**Calculated gap between filled and empty levels and substitution energy of point defects in crystals that contain silicon**

For 7 point defects in crystals that contain silicon, the gap between filled and empty levels and substitution energy were calculated with PBEsol using ABINIT 10.8.3. The results are collected in the following table.

| crystal | crystal structure | defect | gap between filled and empty levels (eV) | substitution energy (eV) |
|---|---|---|---|---|
| ZnSiN2 | R3m | Ge-doped, cell of 28 atoms | 0.4 | 1.952 |
| SiO2 | P6_322 | Sn-doped, cell of 36 atoms | 4.0 | 4.896 |
| SiSnC2 | P3m1 | Ge-doped, cell of 36 atoms | 0.7 | 0.917 |
| BaSi2 | Pnma | Ga-doped, cell of 24 atoms | 0.0 | 0.496 |
| SiC | R3m | As-doped, cell of 40 atoms | 0.0 | 3.823 |
| HfSiO4 | I4_1/amd | Nb-doped, cell of 36 atoms | 0.8 | 4.093 |
| Ge2SiN4 | Pm | O-doped, cell of 28 atoms | 0.0 | 0.434 |

Crystals with a higher substitution energy tend to have a larger gap between filled and empty levels as well, although the relation is not strict. One departure from the trend concerns As-doped SiC and Ge-doped SiSnC2. With a substitution energy of 3.823 eV, As-doped SiC lies above Ge-doped SiSnC2 at 0.917 eV, but its gap between filled and empty levels, 0.0 eV, is smaller than that of Ge-doped SiSnC2, 0.7 eV.

All defects are treated as neutral, and their energies refer to atoms exchanged with the pure elements.